Listed below are the formation energy and mean nearest-neighbour distance of 13 crystals that contain niobium. All values were obtained from r2SCAN+D3(BJ) calculations in VASP.

| crystal | structure | formation energy (eV/atom) | mean nearest-neighbour distance (Å) |
|---|---|---|---|
| NbWSe4 | P-6m2 | −0.784 | 2.562 |
| Nb2W2Se7S | Pm | −0.819 | 2.528 |
| NbW2MoSe8 | Pmm2 | −0.735 | 2.535 |
| TaNb2MoSe8 | Pmm2 | −0.901 | 2.571 |
| Nb2PdS6 | C2/m | −1.030 | 2.397 |
| NbW3Te6Se2 | Pm | −0.291 | 2.679 |
| NbAlAs2I2 | P2/m | −0.272 | 2.618 |
| TaNb3S8 | Imm2 | −1.273 | 2.463 |
| NbTe2 | Pa-3 | −0.134 | 2.813 |
| NbVReWS8 | Pmm2 | −0.943 | 2.380 |
| Nb2MoSnSe8 | Pmm2 | −0.622 | 2.587 |
| Nb2W2Te3Se5 | Pm | −0.588 | 2.609 |
| NbWTe4 | Cm | −0.302 | 2.733 |

With some exceptions, the crystals with a larger mean nearest-neighbour distance are also those with a higher formation energy. Although the mean nearest-neighbour distance of TaNb2MoSe8 (2.571 Å) is larger than that of NbW2MoSe8 (2.535 Å), the formation energy of TaNb2MoSe8 (−0.901 eV/atom) is lower than that of NbW2MoSe8 (−0.735 eV/atom). With 2.813 Å, the mean nearest-neighbour distance of NbTe2 is the largest in the set. With 2.380 Å, that of NbVReWS8 is the smallest. Calculations of this kind do not establish whether all of these crystals can be synthesized. Some of them exist only as computed structures.